The maximum gap near the Fermi level and maximum atomic spin moment in this table belong to 12 point defects in crystals that contain sulfur and result from calculations with HSE06 in the unnamed code. A separate r2SCAN relaxation fixed the crystal structures before this step.

| crystal | crystal structure | defect | max. gap near the Fermi level (eV) | max. spin moment of an atom (μB) |
|---|---|---|---|---|
| BeS | zinc blende | 6.25% As | 3.00 | 0.175 |
| Na2H6SeSO10 | P1 | Hg-doped, cell of 40 atoms | 2.84 | 0.284 |
| MnS | R-3m | H interstitial, cell of 29 atoms | 2.38 | 4.398 |
| Ga2S3 | Cc | Hg-doped, cell of 40 atoms | 2.19 | 0.447 |
| SnS2 | Fd-3m | 6.25% Mg | 1.42 | 0.451 |
| K2MnS2 | Ibam | 25% As | 1.41 | 4.211 |
| CrAl3Cd2S8 | R-3m | S vacancy (next to 3 Al and 1 Cd), cell of 27 atoms | 1.31 | 2.876 |
| GaInS2 | – | 11.1% Ge, sheet | 1.28 | 0.159 |
| InS | Pnnm | Mn-doped, cell of 32 atoms | 1.08 | 4.271 |
| Cu2ZnSnS4 | I-42m | Cr-doped, cell of 40 atoms | 1.04 | 3.471 |
| Cd5HgSe5S | R3 | Sb-doped, cell of 48 atoms | 0.74 | 0.312 |
| Sc2S3 | Fddd | Bi-doped, cell of 40 atoms | 0.41 | 0.348 |

The maximum atomic spin moment and the maximum gap near the Fermi level show no clear relation in this table. Of all entries, the H interstitial in MnS shows the largest maximum atomic spin moment (4.398 μB) and GaInS2 with 11.1% Ge the smallest (0.159 μB).